I calculated the density of states near the Fermi level and surface energy for 14 films that contain platinum with LDA, using Quantum ESPRESSO 7.5, and list the results below.

```
crystal             crystal structure    film  DOS within 0.2 eV of the Fermi level (states/eV per atom)  surface energy (J/m²)
Ni6Pt(100)                       C2/m   5.0 Å                                                      1.772                  2.993
NiPt(10-10)                      R-3m   6.2 Å                                                      1.765                  2.513
PdPt(100)                      P4/nmm   4.1 Å                                                      2.514                  2.470
CuPt(110)                        P4mm   5.8 Å                                                      0.933                  2.377
PtIrGe2(010)                   Pmn2_1  11.0 Å                                                      0.505                  2.330
MnPt3(111)                 Cu3Au type   8.9 Å                                                      1.081                  2.207
Cu4Pt(10-11)                     R-3m   9.0 Å                                                      0.416                  2.066
PdPtSi2(010)                   Pmn2_1  11.1 Å                                                      0.293                  1.908
Al5Ni2Cu2Pt(11-20)               P3m1   7.9 Å                                                      0.394                  1.736
Al4CuPt(100)                     I422  12.1 Å                                                      0.403                  1.635
CaHfPt2(010)                     Amm2   5.1 Å                                                      0.602                  1.633
InPt2As(100)                   Pmn2_1   5.5 Å                                                      0.500                  1.380
Pt3Se4S2(010)                      Cm   7.4 Å                                                      0.518                  1.370
NiPtSi2(110)                     P4mm   9.2 Å                                                      0.211                  1.006
```

As a rule, a higher surface energy goes with a higher density of states near the Fermi level in this table, with some exceptions. The tendency does not hold for PdPtSi2(010) and Pt3Se4S2(010). Although PdPtSi2(010) has the higher surface energy, 1.908 J/m² compared with 1.370 J/m², its density of states near the Fermi level of 0.293 states/eV per atom is lower than the 0.518 states/eV per atom of Pt3Se4S2(010).